Project table of crystals of two elements with density, minimum direct gap and effective electron mass

For this entry we calculated the density, minimum direct gap and effective electron mass of 9 crystals of two elements, using PBEsol+D3 as implemented in GPAW. The mean atomic mass column is taken from the formula, not from any of the runs.

| crystal | structure | density (g/cm³) | minimum direct gap (eV) | mean atomic mass (u) | electron mass (mₑ) |
|---|---|---|---|---|---|
| Au2O3 | Fdd2 | 11.2 | 1.15 | 88 | 0.88 |
| SnO2 | CdI2 type | 6.4 | 1.98 | 50 | 0.27 |
| AgCl | rock salt | 6.1 | 3.17 | 72 | 0.25 |
| CdS | P6_3mc | 5.0 | 1.10 | 72 | 0.12 |
| SnS2 | CdI2 type | 4.7 | 1.68 | 61 | 0.35 |
| ZnS | P6_3mc | 4.3 | 2.23 | 49 | 0.17 |
| SiC | zinc blende | 3.2 | 4.45 | 20 | 0.29 |
| MgF2 | rutile | 3.2 | 6.96 | 21 | 0.52 |
| MgS | rock salt | 2.7 | 3.81 | 28 | 0.34 |

If you sort by mean atomic mass, you will see the density climb along with it for most of the crystals, though not for every one. An exception to watch for is CdS. Its mean atomic mass of 72 u is above the 50 u of SnO2, and still its density (5.0 g/cm³) is lower than that of SnO2 (6.4 g/cm³). Although the atoms of CdS are heavier, it is the less dense of the two because they take up more room, with a volume per atom of 23.967 Å³ against 13.012 Å³ for SnO2. Density is the mean atomic mass divided by the volume per atom, so this fully accounts for it. Of all the entries, Au2O3 has the highest density, at 11.2 g/cm³, and MgS has the lowest, at 2.7 g/cm³.